The table below lists the elastic constant C11, mean nearest-neighbour distance, longitudinal speed of sound and elastic constant C44 of 13 crystals that contain thallium. All values were calculated with PET-OMat-S in UPET 0.3.1.

\begin{tabular}{lrrrrr}
\hline
crystal & structure & C11 (GPa) & mean nearest-neighbour distance (Å) & longitudinal speed of sound (km/s) & C44 (GPa) \\
\hline
Ti3V3Tl2C2 & P-4m2 & 236 & 2.2478 & 5.16 & 47.3 \\
TlCo3N & Pm-3m & 285 & 2.1061 & 5.03 & 74.2 \\
Ti3TlN & Pm-3m & 187 & 2.2817 & 4.82 & 36.4 \\
Ga2TlP3 & I-4m2 & 116 & 2.4376 & 4.59 & 47.9 \\
InTlCu2S4 & I-4 & 77 & 2.3806 & 4.12 & 34.6 \\
In2TlP3 & I-4m2 & 97 & 2.5936 & 4.11 & 38.0 \\
ScTlAg2S4 & I-4 & 58 & 2.5078 & 3.62 & 14.0 \\
LuTlTe2 & R-3m & 56 & 3.1638 & 2.69 & 22.7 \\
TlSbTe2 & R-3m & 49 & 3.1990 & 2.56 & 19.4 \\
GdTl3 & Cu3Au type & 64 & 3.4054 & 2.55 & 28.9 \\
LaTl3 & Cu3Au type & 61 & 3.4690 & 2.54 & 23.7 \\
CaTl & CsCl type & 31 & 3.3821 & 2.49 & 27.3 \\
GaTlTe2 & I4/mcm & 30 & 2.8828 & 2.25 & 9.8 \\
\hline
\end{tabular}

Among these crystals, the elastic constant C44 is highest for TlCo3N and lowest for GaTlTe2, with values of 74.2 GPa and 9.8 GPa respectively. Broadly speaking, the elastic constant C44 increases with the elastic constant C11 in this set, so that a higher elastic constant C11 generally means a higher elastic constant C44.

The trend does not hold for ScTlAg2S4 and CaTl. Although the elastic constant C11 of ScTlAg2S4 is higher (58 GPa compared with 31 GPa), its elastic constant C44 of 14.0 GPa is lower than the 27.3 GPa of CaTl. It is useful to divide the table into two groups. For the 3 crystals that contain tellurium, the mean elastic constant C44 is 17.3 GPa. For the other crystals it is 37.2 GPa.